**Table of density of states near the Fermi level, density and formation energy: crystals of space group R-3m that contain platinum**

This memo covers 12 crystals of space group R-3m that contain platinum. Their density of states near the Fermi level, density and formation energy were calculated with the unnamed plane-wave code using r2SCAN, and the results are tabulated below.

| crystal | DOS within 0.2 eV of the Fermi level (states/eV per atom) | density (g/cm³) | formation energy (eV/atom) |
|---|---|---|---|
| PtIr | 1.261 | 21.835 | 0.097 |
| AuPt | 0.517 | 19.963 | 0.025 |
| PtRh | 1.643 | 17.041 | 0.001 |
| Pt3Ru2 | 1.003 | 17.910 | -0.011 |
| Pt4GeS5 | 0.429 | 10.386 | -0.071 |
| FePtSi4 | 0.347 | 7.109 | -0.318 |
| NaPt4Sb2 | 0.504 | 12.427 | -0.334 |
| Ti3Co4Pt | 0.685 | 9.462 | -0.365 |
| Al2Cu3Pt3 | 0.281 | 12.753 | -0.531 |
| Al4CuPt | 0.331 | 6.158 | -0.590 |
| Li2Ga4PtRh | 0.318 | 8.832 | -0.614 |
| Sc4GaPt3 | 0.518 | 9.621 | -1.170 |

On the whole, crystals with a higher formation energy also have a higher density. FePtSi4 and Al2Cu3Pt3 are an exception: the formation energy of FePtSi4 is higher (-0.318 eV/atom against -0.531 eV/atom), but its density of 7.109 g/cm³ is lower than that of Al2Cu3Pt3 (12.753 g/cm³). For formation energy, the extremes are PtIr at 0.097 eV/atom and Sc4GaPt3 at -1.170 eV/atom, the former being the highest and the latter the lowest in the table.